### On the density and mean nearest-neighbour distance of crystals that contain potassium

The density and mean nearest-neighbour distance of 16 crystals that contain potassium were calculated with r2SCAN by means of VASP. The values are reported in the table below.

\begin{tabular}{lrrr}
\hline
crystal & structure & density (g/cm³) & mean nearest-neighbour distance (Å) \\
\hline
KLi & CsCl type & 0.8 & 3.939 \\
KSrCl3 & P4/mbm & 2.3 & 2.944 \\
K6Br4O & R-3c & 2.7 & 2.859 \\
KNa2CuO2 & I4mm & 3.0 & 2.111 \\
KScO2 & R-3m & 3.5 & 2.294 \\
KSbS2 & R-3m & 3.6 & 2.885 \\
K2AgSbI6 & Fm-3m & 4.2 & 3.222 \\
K2WO4 & C2/m & 4.2 & 2.043 \\
KAgBr2 & P-3m1 & 4.3 & 3.013 \\
K2CuPbI6 & Fm-3m & 4.5 & 3.097 \\
KNa3Ag8S6 & Cm & 5.1 & 2.611 \\
K3TaNb2O9 & P4/mmm & 5.4 & 2.163 \\
KBiTe2 & R-3m & 5.6 & 3.263 \\
KHgTe & C2/m & 5.7 & 3.069 \\
KHgO & C2/m & 5.7 & 2.410 \\
KNaPb7 & P3m1 & 8.1 & 3.374 \\
\hline
\end{tabular}

No clear relation between the mean nearest-neighbour distance and the density can be discerned in this table. The density ranges from 0.8 g/cm³ for KLi to 8.1 g/cm³ for KNaPb7.